## Density of states near the Fermi level, work function and mean nearest-neighbour distance across films with (11-20) faces that contain nitrogen

This entry covers 8 films with (11-20) faces that contain nitrogen. Their density of states near the Fermi level, work function and mean nearest-neighbour distance come from LDA calculations run in the unnamed code.

| crystal | crystal structure | film | DOS within 0.2 eV of the Fermi level (states/eV per atom) | work function (eV) | mean nearest-neighbour distance (Å) |
|---|---|---|---|---|---|
| MnMoN2(11-20) | P6_3/mmc | 4.2 Å | 0.774 | 4.6 | 1.9275 |
| MoN(11-20) | P6_3/mmc | 7.0 Å | 0.597 | 4.5 | 2.0742 |
| HfWN2(11-20) | P-6m2 | 7.3 Å | 0.549 | 4.4 | 2.0914 |
| WMoN2(11-20) | P3m1 | 4.2 Å | 0.480 | 4.4 | 2.0470 |
| NbN(11-20) | WC type | 10.2 Å | 0.455 | 4.3 | 2.1407 |
| VMoN2(11-20) | P6_3/mmc | 6.9 Å | 0.611 | 4.2 | 1.9891 |
| TiMo3C2N2(11-20) | P-3m1 | 5.7 Å | 0.562 | 4.2 | 2.0162 |
| HfTiTaN3(11-20) | P3m1 | 6.1 Å | 0.556 | 3.7 | 2.0335 |

Of all the crystals listed, NbN(11-20) comes out with the largest mean nearest-neighbour distance (2.1407 Å), while MnMoN2(11-20) has the smallest (1.9275 Å). A larger mean nearest-neighbour distance tends to come with a lower density of states near the Fermi level in this table. MoN(11-20) and HfTiTaN3(11-20) go against this: MoN(11-20) has a mean nearest-neighbour distance of 2.0742 Å and HfTiTaN3(11-20) one of 2.0335 Å, but the density of states near the Fermi level is 0.597 states/eV per atom for MoN(11-20) and 0.556 states/eV per atom for HfTiTaN3(11-20), so that of MoN(11-20) is higher.